Crystals of four elements: volume per atom and elastic constant C11

The table below lists the volume per atom and elastic constant C11 of 6 crystals of four elements. All values were calculated with PET-MAD-S 1.6 in UPET.

```
crystal      structure  volume per atom (Å³)  C11 (GPa)
MgHfCu2Te4         I-4                  29.8       58.4
Sr2InCdHg4        R-3m                  26.4       49.8
CaGa2GeTe       P6_3mc                  26.2       92.1
Al2In2BAs5         R3m                  23.2      107.3
Zr10AlGaSi6      P-31m                  18.5      234.2
SrTiZn6Ge3         P-6                  17.4      123.1
```

Crystals with a larger volume per atom mostly have a lower elastic constant C11, though this is a tendency and not a strict rule. Compare MgHfCu2Te4 with Sr2InCdHg4. Although MgHfCu2Te4 has the larger volume per atom (29.8 Å³ versus 26.4 Å³), its elastic constant C11 of 58.4 GPa is higher than the 49.8 GPa of Sr2InCdHg4. Looking at the elastic constant C11 column, the largest value is 234.2 GPa for Zr10AlGaSi6 and the smallest is 49.8 GPa for Sr2InCdHg4.

Whether all of these crystals can be made is not something these calculations show, and some of them exist only on paper.